The table lists maximum shift of a host atom and outward shift of the neighbours for 15 point defects in crystals that contain scandium, all calculated at the CHGNet 0.3.0 level with the chgnet package.

```
crystal     crystal structure                                                               defect  max. shift of a host atom (Å)  mean outward shift of neighbours (Å)
Y2ScAlN4                P-42m                                          Y vacancy, cell of 31 atoms                           0.25                                 0.223
YSc4N5                   C2/m                           Sc vacancy (site 2 of 2), cell of 29 atoms                           0.24                                 0.187
ScAl3O6                    R3                           Al vacancy (site 3 of 3), cell of 39 atoms                           0.38                                 0.186
ScTaSi2O8               I-4m2                                         Ta vacancy, cell of 47 atoms                           0.27                                 0.168
Sc3InO6                    R3                                         In vacancy, cell of 39 atoms                           0.23                                 0.168
YSc2InN4                 P2/m                                         In vacancy, cell of 31 atoms                           0.16                                 0.142
ScN                    I4/mmm  Sc vacancy, −3% biaxial strain in the (001) plane, cell of 31 atoms                           0.15                                 0.098
Y2Sc2InN5                 R3m                     Y-on-Sc antisite (site 1 of 2), cell of 30 atoms                           0.09                                 0.084
Sc3InN4                  Pmm2                    In-on-Sc antisite (site 2 of 3), cell of 32 atoms                           0.07                                 0.056
Ba2ScSbO6              P4/mmm                           O vacancy (next to 2 Sb), cell of 39 atoms                           0.08                                 0.047
Y2Sc2AlPN4               Imm2                           Sc vacancy (6-fold site), cell of 29 atoms                           0.52                                 0.013
ScGaCu2O4               P-3m1                                  Cu-on-Sc antisite, cell of 32 atoms                           0.07                                −0.005
ScFe2RuO6                  R3                                  Fe-on-Sc antisite, cell of 40 atoms                           0.08                                −0.039
Sc2Al2InN5                R3m                                  Sc-on-In antisite, cell of 40 atoms                           0.06                                −0.052
Y2Sc3N5                  R-3m                                   Sc-on-Y antisite, cell of 30 atoms                           0.09                                −0.083
```

Between the Sc-on-In antisite in Sc2Al2InN5 (0.06 Å) and the Sc vacancy in Y2Sc2AlPN4 (0.52 Å) lies the whole spread of maximum shift of a host atom in this table. In general, maximum shift of a host atom and outward shift of the neighbours go up together here, with a few departures. Compare the Sc vacancy in Y2Sc2AlPN4 with the In vacancy in Sc3InO6. The maximum shift of a host atom of the Sc vacancy in Y2Sc2AlPN4 is 0.52 Å, that of the In vacancy in Sc3InO6 0.23 Å, and yet the outward shift of the neighbours of the Sc vacancy in Y2Sc2AlPN4 (0.013 Å) is smaller than that of the In vacancy in Sc3InO6 (0.168 Å). Here too the tendency breaks down. With 0.09 Å, the Sc-on-Y antisite in Y2Sc3N5 has a larger maximum shift of a host atom than the In-on-Sc antisite in Sc3InN4 (0.07 Å). Its outward shift of the neighbours of −0.083 Å is nonetheless smaller than the 0.056 Å found for the In-on-Sc antisite in Sc3InN4. Averaged over the 4 crystals that contain aluminium, the maximum shift of a host atom is 0.30 Å, against 0.14 Å for the rest.